Here are calculated values for 11 point defects in crystals that contain tin, covering outward shift of the neighbours and defect formation energy, obtained with PBEsol using the unnamed code.

```
crystal    crystal structure                                             defect  mean outward shift of neighbours (Å)  defect formation energy (eV)
SnC                   P6_3mc   Sn-on-C antisite (site 1 of 3), cell of 48 atoms                                 0.337                          4.55
SiGe2SnO8                 P1          O vacancy (site 2 of 8), cell of 35 atoms                                -0.254                          2.97
TiSnS4                  Imma                Sn-on-Ti antisite, cell of 36 atoms                                 0.123                          2.52
Ge15Sn                  P3m1        Ge vacancy (site 3 of 15), cell of 47 atoms                                -0.451                          2.22
Ge11Sn5                 Pmm2         Sn vacancy (site 2 of 3), cell of 31 atoms                                -0.716                          2.07
CoRu2Sn              Heusler                Co-on-Sn antisite, cell of 32 atoms                                -0.140                          1.22
Fe3Sn                  Fm-3m                       Sn vacancy, cell of 31 atoms                                -0.493                          0.70
Cu3Sn               P6_3/mmc                Cu-on-Sn antisite, cell of 24 atoms                                -0.119                          0.41
Ge9Sn                    R3m  Sn-on-Ge antisite (site 3 of 9), cell of 30 atoms                                 0.129                          0.18
Si2Ge3Sn                P3m1  Sn-on-Si antisite (site 2 of 2), cell of 24 atoms                                 0.152                          0.08
Cd2SnS3                P-3m1                Cd-on-Sn antisite, cell of 24 atoms                                -0.080                         -0.28
```

There is no obvious connection between the defect formation energy and the outward shift of the neighbours across these crystals. The defect energies are for neutral defects, with atoms exchanged with the pure elements.